Table of density of states near the Fermi level, formation energy and volume per atom for crystals that contain tungsten

Using the unnamed code, I obtained the density of states near the Fermi level, formation energy and volume per atom of 10 crystals that contain tungsten at the r2SCAN+D3(BJ) level. These calculated values are listed in the table. Unlike the other columns, the mean atomic mass is not a result of the calculations but is fixed by the formula.

```
crystal           structure  DOS within 0.2 eV of the Fermi level (states/eV per atom)  formation energy (eV/atom)  volume per atom (Å³)  mean atomic mass (u)
KWO3       cubic perovskite                                                      0.199                       -2.37                  12.0                  54.2
AgWO3      cubic perovskite                                                      0.220                       -1.62                  11.8                  67.9
LiWO3                  R-3c                                                      0.272                       -2.30                  10.3                  47.8
ReWTe2S2              P-6m2                                                      0.274                       -0.21                  21.6                 114.9
TaWMoS6                  Cm                                                      0.279                       -1.11                  18.3                  72.6
NbW2S6                   Cm                                                      0.302                       -1.09                  18.3                  72.5
NaTiWO4                P3m1                                                      0.328                       -2.29                  10.7                  45.5
TaWSe4                P-6m2                                                      0.393                       -0.76                  21.3                 113.4
NbWSe2S2                 Cm                                                      0.439                       -0.96                  19.7                  83.1
ReWTe2Se2              P3m1                                                      0.614                       -0.13                  23.0                 130.5
```

Crystals with a higher density of states near the Fermi level tend to have a higher formation energy as well, although the trend is not strict. The trend breaks down for NaTiWO4 relative to ReWTe2S2. Its density of states near the Fermi level is higher, at 0.328 states/eV per atom against 0.274 states/eV per atom, but its formation energy is lower, at -2.29 eV/atom against -0.21 eV/atom. At 0.614 states/eV per atom, the density of states near the Fermi level of ReWTe2Se2 is the highest in the table. The lowest density of states near the Fermi level, 0.199 states/eV per atom, belongs to KWO3.